## Computed maximum atomic spin moment and maximum gap near the Fermi level of phosphorus-doped crystals

The table lists the maximum atomic spin moment and maximum gap near the Fermi level of 13 phosphorus-doped crystals, which we calculate with r2SCAN in the unnamed plane-wave code.

| crystal | crystal structure | defect | max. spin moment of an atom (μB) | max. gap near the Fermi level (eV) |
|---|---|---|---|---|
| ZnCr2O4 | I4_1/amd | P-doped, cell of 28 atoms | 2.45 | 0.932 |
| SrZrO3 | Pnma | P-doped, cell of 40 atoms | 0.48 | 1.625 |
| LiNbO3 | R3c | P-doped, cell of 40 atoms | 0.44 | 1.121 |
| Sc2O3 | C2/m | P-doped, cell of 45 atoms | 0.42 | 1.276 |
| Mg2GeO4 | spinel | P-doped, cell of 56 atoms | 0.39 | 1.423 |
| TiZnO3 | R3c | P-doped, cell of 40 atoms | 0.38 | 1.061 |
| In2Se3 | – | P-doped, sheet, cell of 30 atoms | 0.38 | 0.781 |
| Y2Ti2O7 | Fd-3m | P-doped, cell of 44 atoms | 0.37 | 1.087 |
| Zr2HfTiO8 | I-42m | P-doped, cell of 24 atoms | 0.36 | 0.997 |
| HfO2 | Pbca | P-doped, cell of 48 atoms | 0.34 | 2.221 |
| In2SeS | – | P-doped, sheet, cell of 36 atoms | 0.33 | 1.136 |
| MgZnO2 | P3m1 | P-doped, cell of 36 atoms | 0.32 | 1.072 |
| InCuO2 | R-3m | P-doped, cell of 28 atoms | 0.12 | 0.775 |

The maximum atomic spin moment spans from 0.12 μB for P-doped InCuO2 to 2.45 μB for P-doped ZnCr2O4. We find no clear connection between the maximum gap near the Fermi level and the maximum atomic spin moment here. The mean maximum atomic spin moment is 1.05 μB among the 3 crystals that contain zinc and 0.36 μB among the others.